We calculated the mean nearest-neighbour distance and density of 16 crystals that contain lutetium. The method was PET-OMAD-S, and the program was UPET. The mean atomic mass is given for reference. It is obtained from the formula, not from the calculations. Whether every crystal listed here can be made is not shown by these calculations. Some are known only on paper.

| crystal | structure | mean atomic mass (u) | mean nearest-neighbour distance (Å) | density (g/cm³) |
|---|---|---|---|---|
| LuAuGe | P6_3mc | 148 | 2.7136 | 12.625 |
| LuInAg2 | Heusler | 126 | 2.9539 | 10.577 |
| LuCuSn | P6_3mc | 119 | 2.7215 | 9.862 |
| LuTaO4 | C2/c | 70 | 1.9613 | 9.848 |
| LuScIn2N4 | P2/m | 63 | 2.2850 | 8.561 |
| Lu2Ni12P7 | P-6 | 61 | 2.2636 | 8.470 |
| LuInN2 | P3m1 | 79 | 2.1639 | 8.363 |
| Lu3ZrP4 | Pm-3m | 93 | 2.6878 | 7.911 |
| LuY3Ni4Sb4 | P-43m | 97 | 2.6992 | 7.896 |
| LuSe | wurtzite | 127 | 2.6787 | 7.407 |
| LuSe | zinc blende | 127 | 2.6610 | 7.268 |
| LuAlCdC2 | P-4m2 | 68 | 2.3004 | 7.153 |
| LiLu2AgS4 | Pm | 74 | 2.4731 | 5.883 |
| SrLuCuS3 | Cmcm | 70 | 2.4793 | 5.732 |
| LuMg2B6 | Cmmm | 32 | 2.0221 | 5.345 |
| LuZn3As2P | P-6m2 | 79 | 2.3847 | 5.343 |

- Of all crystals listed, LuInAg2 has the largest mean nearest-neighbour distance (2.9539 Å). LuTaO4 has the smallest mean nearest-neighbour distance (1.9613 Å).
- Crystals with a higher mean atomic mass tend to have a larger mean nearest-neighbour distance. The trend is not strict.
- The trend does not hold for LuTaO4 and Lu2Ni12P7. LuTaO4 has a higher mean atomic mass than Lu2Ni12P7 (70 u and 61 u). Its mean nearest-neighbour distance of 1.9613 Å is still smaller than the 2.2636 Å of Lu2Ni12P7.